## Formation energy, elastic constant C44 and minimum optical phonon frequency of crystals of three elements

For 13 crystals of three elements, we calculated the formation energy, elastic constant C44 and minimum optical phonon frequency. The calculations used SevenNet-l3i5 and were carried out in SevenNet 0.13.0.

| crystal | formation energy (eV/atom) | C44 (GPa) | min. optical phonon at Γ (cm⁻¹) |
|---|---|---|---|
| Na3AsS4 (P-43m) | -0.74 | 0.54 | 41.6 |
| V4SeS7 (R3m) | -0.77 | 12.76 | 41.3 |
| Zr2TeS3 (R-3m) | -1.35 | 19.52 | 46.2 |
| BaZn4Si3 (P4/mmm) | -0.18 | 28.60 | 54.1 |
| TaIn2Ni (I4/mmm) | 0.23 | 30.21 | -78.7 |
| Rb2Sn2O5 (P4/mmm) | -1.46 | 31.77 | 82.4 |
| In2CO (R-3m) | 0.02 | 32.31 | -101.5 |
| Al2Cu2Rh (R3m) | -0.24 | 48.19 | 76.3 |
| ScInO3 (R3c) | -2.52 | 66.21 | 134.1 |
| Al3InO6 (R-3) | -2.54 | 68.79 | 124.8 |
| CaAl2C2 (P-3m1) | -0.28 | 74.72 | 196.8 |
| Si5SnC6 (P3m1) | -0.01 | 99.16 | 87.6 |
| Ho3ScN4 (Pm-3m) | -1.77 | 118.82 | 86.8 |

- The elastic constant C44 is highest for Ho3ScN4 (118.82 GPa) and lowest for Na3AsS4 (0.54 GPa).
- As a rule, the minimum optical phonon frequency is higher where the elastic constant C44 is higher.
- In2CO and Zr2TeS3 break the pattern. The elastic constant C44 of In2CO, 32.31 GPa, is higher than the 19.52 GPa of Zr2TeS3. Even so, its minimum optical phonon frequency is lower: -101.5 cm⁻¹ against 46.2 cm⁻¹.
- Ho3ScN4 and ScInO3 likewise do not fit. The elastic constant C44 of Ho3ScN4 (118.82 GPa) is higher than that of ScInO3 (66.21 GPa). The minimum optical phonon frequency of Ho3ScN4 (86.8 cm⁻¹) is nevertheless lower than that of ScInO3 (134.1 cm⁻¹).
- Take Rb2Sn2O5 and In2CO. Their elastic constant C44 is almost equal, at 31.77 GPa and 32.31 GPa. Yet the minimum optical phonon frequency is 82.4 cm⁻¹ for one and -101.5 cm⁻¹ for the other.

Any negative value in the phonon table is an imaginary frequency in disguise. A structure with such a frequency is not stable in the form shown.